Take 16 crystals that contain nitrogen. Their minimum optical phonon frequency and transverse speed of sound, as listed below, were obtained from PBEsol calculations in the unnamed plane-wave code. The mean atomic mass is given by the composition. The calculations do not produce it.

```
crystal	min. optical phonon at Γ (cm⁻¹)	transverse speed of sound (km/s)	mean atomic mass (u)
B2PN (Pmn2_1)	202	7.944	16.65
Ti2VCN2 (P3m1)	179	6.070	31.12
YSc4N5 (I4/mmm)	92	5.673	33.88
CrMo3C2N2 (P-6m2)	142	5.428	48.99
TiMoN2 (Pnnm)	161	5.374	42.96
ZrTi2VN4 (P4/mmm)	144	5.352	36.74
TiNbN2 (P4/nmm)	117	5.013	42.20
ZrMoN2 (P-3m1)	179	4.834	53.80
HfTiMo2N4 (P2/m)	132	4.665	59.29
HfTi2N3 (I4/mmm)	162	4.590	52.71
HfNbV2N4 (P3m1)	109	4.444	53.66
HfTiN2 (P4/nmm)	117	4.147	63.59
Ti2RuMoN2 (Imm2)	174	4.024	53.46
Hf2TaC2N (P3m1)	94	3.742	95.99
Ta2WMoN4 (Pmm2)	76	3.678	87.21
NbVN2 (P3m1)	115	2.568	42.97
```

- Now compare the mean atomic mass with the transverse speed of sound. Crystals whose mean atomic mass is higher mostly have a lower transverse speed of sound. This is a tendency, not a strict rule.
- HfTiMo2N4 and NbVN2 break the pattern. The mean atomic mass of HfTiMo2N4 is higher: 59.29 u against 42.97 u. But its transverse speed of sound is higher: 4.665 km/s against 2.568 km/s.
- In the table, B2PN has the highest transverse speed of sound. That value is 7.944 km/s. At the other end sits NbVN2, with 2.568 km/s.
- Take TiNbN2 and NbVN2. The mean atomic mass barely differs, 42.20 u versus 42.97 u. The transverse speed of sound does differ, 5.013 km/s versus 2.568 km/s.